Formation energy and mean nearest-neighbour distance of crystals of three elements

For 8 crystals of three elements, the formation energy and mean nearest-neighbour distance were computed at the SevenNet-l3i5 level with SevenNet. The table gives the results. The mean atomic mass listed here is derived from the formula rather than calculated.

| crystal | formation energy (eV/atom) | mean nearest-neighbour distance (Å) | mean atomic mass (u) |
|---|---|---|---|
| LaTaO4 (Pmn2_1) | -3.09 | 1.979 | 64 |
| TiPbN2 (P-6m2) | -0.02 | 2.217 | 71 |
| ZrTi2N (Cmmm) | -0.98 | 2.137 | 50 |
| Sc4S3O3 (R32) | -2.52 | 2.270 | 32 |
| HfSi3O8 (C222) | -2.66 | 1.815 | 33 |
| CoCu4Ag (Pm) | 0.14 | 2.532 | 70 |
| ScBiO3 (R3c) | -2.37 | 2.124 | 60 |
| Ga2SbP (P-4m2) | -0.23 | 2.484 | 73 |

The table shows a tendency for the formation energy to rise along with the mean nearest-neighbour distance. Sc4S3O3 and ZrTi2N go against this tendency. Sc4S3O3 has the larger mean nearest-neighbour distance (2.270 Å against 2.137 Å), yet its formation energy, -2.52 eV/atom, is lower than that of ZrTi2N, -0.98 eV/atom. The mean nearest-neighbour distance barely separates ZrTi2N (2.137 Å) from ScBiO3 (2.124 Å), while the formation energy does: -0.98 eV/atom against -2.37 eV/atom.